Crystals of space group R-3 that contain oxygen: calculated band gap, density and lattice parameter a

We calculated the band gap, density and lattice parameter a of 9 crystals of space group R-3 that contain oxygen with PBE+U in SIESTA, and the table collects the results.

| crystal | band gap (eV) | density (g/cm³) | a (Å) |
|---|---|---|---|
| Li8HfO6 | 5.31 | 3.974 | 5.5361 |
| MgTiO3 | 3.68 | 3.714 | 5.1420 |
| Li8TiO6 | 3.62 | 2.543 | 5.4418 |
| Li8SnO6 | 3.48 | 3.222 | 5.5644 |
| MgGeO3 | 3.22 | 4.662 | 5.0603 |
| ZnGeO3 | 1.95 | 5.917 | 5.0797 |
| MnNiO3 | 1.72 | 5.435 | 4.9872 |
| Li2NbVO6 | 1.49 | 4.137 | 5.1648 |
| MnCoO3 | 0.00 | 5.353 | 5.0185 |

Li8SnO6 has the largest lattice parameter a in the table, 5.5644 Å, and MnNiO3 the smallest, 4.9872 Å. A higher density tends to go with a smaller lattice parameter a in this table. ZnGeO3 and MnCoO3 go against this tendency: ZnGeO3 has the higher density (5.917 g/cm³ against 5.353 g/cm³), yet its lattice parameter a, 5.0797 Å, is larger than that of MnCoO3, 5.0185 Å. Of the crystals listed, 4 contain lithium. Their mean lattice parameter a is 5.4268 Å, compared with 5.0575 Å for the others.